Below are density of states near the Fermi level, outward shift of the neighbours, defect formation energy and maximum shift of a host atom of 16 tantalum vacancies in crystals that contain nitrogen. All values come from r2SCAN calculations in VASP 6.6.1.

| crystal | crystal structure | defect | DOS within 0.4 eV of the Fermi level (states/eV per atom) | mean outward shift of neighbours (Å) | defect formation energy (eV) | max. shift of a host atom (Å) |
|---|---|---|---|---|---|---|
| Ta3CN2 | Pmm2 | Ta vacancy (site 3 of 4), cell of 23 atoms | 0.30 | 0.140 | 6.2 | 0.246 |
| TaNb2CN2 | P3m1 | Ta vacancy, cell of 23 atoms | 0.31 | 0.114 | 4.1 | 0.135 |
| TaNb2N3 | P-6m2 | Ta vacancy, cell of 23 atoms | 0.24 | 0.081 | 4.0 | 0.115 |
| Ta4NbN5 | P-6m2 | Ta vacancy (site 2 of 2), cell of 39 atoms | 0.18 | 0.070 | 3.8 | 0.155 |
| TaN | WC type | Ta vacancy, cell of 35 atoms | 0.17 | 0.100 | 3.7 | 0.156 |
| Ta2Nb2CN3 | P3m1 | Ta vacancy (next to 6 N), cell of 31 atoms | 0.31 | 0.092 | 3.7 | 0.150 |
| TiTaNb2N4 | P3m1 | Ta vacancy, cell of 31 atoms | 0.35 | 0.089 | 3.5 | 0.215 |
| TaNbN2 | Cm | Ta vacancy (site 1 of 2), cell of 23 atoms | 0.19 | 0.136 | 3.4 | 0.165 |
| TaMoN2 | P6_3/mmc | Ta vacancy, cell of 31 atoms | 0.32 | 0.053 | 3.4 | 0.203 |
| TaVN | P4/nmm | Ta vacancy, cell of 23 atoms | 0.50 | 0.075 | 2.9 | 0.169 |
| TiTaCN | P4/mmm | Ta vacancy, cell of 31 atoms | 0.33 | 0.019 | 2.3 | 0.130 |
| TaNb3N4 | Pmm2 | Ta vacancy, cell of 31 atoms | 0.24 | 0.095 | 2.1 | 0.130 |
| Ta3WN4 | P-6m2 | Ta vacancy (site 1 of 2), cell of 31 atoms | 0.21 | 0.064 | 1.6 | 0.105 |
| TaWMo2N4 | P2/m | Ta vacancy, cell of 31 atoms | 0.42 | 0.004 | 1.5 | 0.135 |
| Ta2WMoN4 | P3m1 | Ta vacancy (site 2 of 2), cell of 31 atoms | 0.21 | 0.015 | 0.7 | 0.110 |
| TaW2N3 | R32 | Ta vacancy, cell of 23 atoms | 0.30 | 0.053 | −0.5 | 0.069 |

The highest defect formation energy is found for the Ta vacancy in Ta3CN2 and the lowest defect formation energy for the Ta vacancy in TaW2N3, at 6.2 eV and −0.5 eV. Crystals with a higher defect formation energy mostly have a larger outward shift of the neighbours. The Ta vacancy in TaNb2N3 departs from this. Its defect formation energy is higher than that of the Ta vacancy in TaNbN2 (4.0 eV against 3.4 eV), yet its outward shift of the neighbours is smaller (0.081 Å against 0.136 Å). The defect formation energy is higher for the Ta vacancy in Ta4NbN5 (3.8 eV) than for the Ta vacancy in TaNb3N4 (2.1 eV), but the outward shift of the neighbours is smaller for the Ta vacancy in Ta4NbN5 (0.070 Å) than for the Ta vacancy in TaNb3N4 (0.095 Å), so this pair is another exception. Averaged over the 4 crystals that contain tungsten, the defect formation energy is 0.8 eV. For the rest it is 3.6 eV.